This table lists the volume per atom and effective electron mass of 6 crystals that contain boron. The values were calculated with PBE+D3(BJ) in GPAW 26.7.0. The mean atomic mass follows from the formula alone. No calculation was needed for it.

```
crystal    structure  mean atomic mass (u)  volume per atom (Å³)  electron mass (mₑ)
B2PN            Cmm2                 16.65                 12.52                 0.4
NaBH4O4       P2_1/c                 10.18                  8.61                 0.5
BPO4            I222                 17.63                 11.81                 0.6
MgB2Br8        P-3m1                 62.29                 30.29                 0.6
BN       zinc blende                 12.41                  5.85                 0.4
NaBF4           Cmcm                 18.30                 12.05                 0.6
```

The volume per atom and the mean atomic mass seem to rise together. There may be exceptions to this. Comparing B2PN and BPO4 shows an exception. The volume per atom is larger for B2PN (12.52 Å³) than for BPO4 (11.81 Å³). The mean atomic mass, however, is lower for B2PN (16.65 u) than for BPO4 (17.63 u). The largest volume per atom in the table belongs to MgB2Br8 (30.29 Å³). The smallest volume per atom belongs to BN (5.85 Å³).